## Calculated change in volume per atom and distance to the site's neighbours for point defects in crystals that contain selenium

Listed below are 8 point defects in crystals that contain selenium together with their change in volume per atom and distance to the site's neighbours. All values were obtained from r2SCAN+D3(BJ) calculations performed in VASP.

```
crystal	crystal structure	defect	change in volume (%)	mean distance to neighbours (Å)
InSe	P-6m2	Ir-doped, cell of 32 atoms	-1.708	2.4373
HfTi4Se5S5	P3m1	6.67% As	-0.608	2.5193
Sn2SeS3	P3m1	16.7% P	-0.413	2.6104
GaSe	P6_3/mmc	Cd-doped, cell of 32 atoms	0.066	2.5820
In4Se3S	P3m1	8.33% Br	0.497	2.8718
SnSeS	P3m1	Bi-doped, cell of 36 atoms	1.030	3.0442
NbW2MoSe8	Pmm2	6.25% Sb	1.315	2.8381
MoSe2	P6_3/mmc	25% In	5.194	2.6910
```

A larger distance to the site's neighbours goes, for most of the crystals, with a larger change in volume per atom. The tendency does not hold for In4Se3S with 8.33% Br and MoSe2 with 25% In. Although the distance to the site's neighbours of In4Se3S with 8.33% Br is larger (2.8718 Å compared with 2.6910 Å), its change in volume per atom, 0.497 %, is smaller than that of MoSe2 with 25% In, 5.194 %. Values of the change in volume per atom lie between -1.708 %, for Ir-doped InSe, and 5.194 %, for MoSe2 with 25% In.